Computed density and formation energy for crystals that contain selenium

For 10 crystals that contain selenium, the density and formation energy were calculated with PBE using CP2K, and the results are collected in the table below. It should be kept in mind that the mean atomic mass follows from the formula and is therefore not an outcome of the calculations.

```
crystal	structure	density (g/cm³)	formation energy (eV/atom)	mean atomic mass (u)
Mg3ZnSe4	Cmmm	4.5	-0.9964	56.77
Sc2ZrAs2SeS	Pmmm	4.7	-1.3065	63.14
MgZn3Se4	I-42m	4.5	-0.8448	67.04
SiGeSnSe6	P2	3.4	-0.1066	77.03
ZrMoSe5	I4mm	3.3	-0.2848	83.15
Ag2SeBr6	Fm-3m	4.8	-0.1445	86.02
Zr2HfNbSe8	Pmm2	6.3	-0.8965	90.47
Cs2Pd3Se4	Fmmm	5.3	-0.7424	100.11
ZnCdHgSe3	P3m1	6.0	-0.5125	102.55
Ir3Se8	R-3	9.0	-0.2542	109.86
```

Crystals with a higher density tend to have a higher mean atomic mass as well, although the relation is not strict. Compared with ZrMoSe5, Sc2ZrAs2SeS has the higher density (4.7 g/cm³ against 3.3 g/cm³) and nevertheless the lower mean atomic mass (63.14 u against 83.15 u), contrary to the tendency. Despite having heavier atoms, ZrMoSe5 is less dense than Sc2ZrAs2SeS. Density being the ratio of mean atomic mass to volume per atom, the explanation lies in the volumes: each atom of ZrMoSe5 takes up 41.81 Å³, while each atom of Sc2ZrAs2SeS takes up 22.19 Å³.